**Distance to the site's neighbours and change in volume per atom across a set of point defects in crystals that contain nitrogen**

We have now calculated the distance to the site's neighbours and change in volume per atom for 10 point defects in crystals that contain nitrogen, using PET-OMat-S in UPET, and the results are collected in the table.

```
crystal   crystal structure                                                             defect  mean distance to neighbours (Å)  change in volume (%)
AcN                wurtzite                                                           5.56% Si                           2.9585                  2.72
B5PN4                   R3m                                                            8.33% C                           1.5896                  1.22
InN                wurtzite                                                           12.5% Mn                           2.0077                 −3.00
TaMoN2                P-3m1                                                            12.5% C                           2.1834                  1.22
Si2GeN4                  Pm                                          O-doped, cell of 28 atoms                           1.8556                  0.27
Si3Ge3N8                P-6                                                            6.25% O                           1.9290                  0.45
GaAl3N4               P-42m  Pb-doped, −3% biaxial strain in the (001) plane, cell of 32 atoms                           2.1338                  1.64
Sc3InN4              I4/mmm                                                            12.5% C                           2.2996                  1.40
As2PN5                   Cm                                                           12.5% Ge                           1.8328                 −0.09
HfTiN2               P4/mmm                                                             25% As                           2.5385                 31.79
```

The change in volume per atom is largest for HfTiN2 with 25% As and smallest for InN with 12.5% Mn, with values of 31.79 % and −3.00 %. On the whole, the change in volume per atom follows the distance to the site's neighbours upward, although some crystals may not fit the trend. InN with 12.5% Mn and B5PN4 with 8.33% C go against this. The distance to the site's neighbours of InN with 12.5% Mn is larger (2.0077 Å versus 1.5896 Å), but its change in volume per atom, −3.00 %, is smaller than the 1.22 % of B5PN4 with 8.33% C.